Sheets that contain tellurium: interlayer binding energy, layer spacing and band gap

This table holds calculated interlayer binding energy, layer spacing and band gap for 9 sheets that contain tellurium. The method was LDA, and the program SIESTA.

<table>
<tr><th>crystal</th><th>form</th><th>binding energy of the two layers (J/m²)</th><th>layer spacing (Å)</th><th>band gap (eV)</th></tr>
<tr><td>PtTe</td><td>turned 180°, Te over Pt</td><td>0.6133</td><td>6.82</td><td>0.000</td></tr>
<tr><td>CoTe2</td><td>parallel, Te over a deeper Te</td><td>0.8154</td><td>5.48</td><td>0.000</td></tr>
<tr><td>SnBiSbTe4</td><td>parallel, Te over a deeper Te</td><td>0.3508</td><td>13.64</td><td>0.408</td></tr>
<tr><td>InTe</td><td>parallel, Te over Te</td><td>0.1011</td><td>9.55</td><td>1.262</td></tr>
<tr><td>Bi2TeSe2</td><td>turned 180°, Se over Bi</td><td>0.2911</td><td>9.74</td><td>0.678</td></tr>
<tr><td>Ga2TeSe</td><td>turned 180°, Te over Ga</td><td>0.1825</td><td>8.08</td><td>0.903</td></tr>
<tr><td>MoTeS</td><td>parallel, Te over Mo</td><td>0.3263</td><td>6.46</td><td>0.000</td></tr>
<tr><td>ScSbTe3</td><td>turned 180°, Te over Te</td><td>0.1644</td><td>10.80</td><td>0.179</td></tr>
<tr><td>Cr2TeSe2</td><td>turned 180°, Te over Se</td><td>0.1934</td><td>9.71</td><td>0.000</td></tr>
</table>

A larger band gap mostly goes together with a lower interlayer binding energy in this table. Against the tendency, SnBiSbTe4 shows a larger band gap than Cr2TeSe2 (0.408 eV against 0.000 eV) together with a higher interlayer binding energy (0.3508 J/m² against 0.1934 J/m²). Another exception is found for Bi2TeSe2 and ScSbTe3. Although Bi2TeSe2 has the larger band gap (0.678 eV, against 0.179 eV for ScSbTe3), its interlayer binding energy of 0.2911 J/m² is higher than that of ScSbTe3, which is 0.1644 J/m².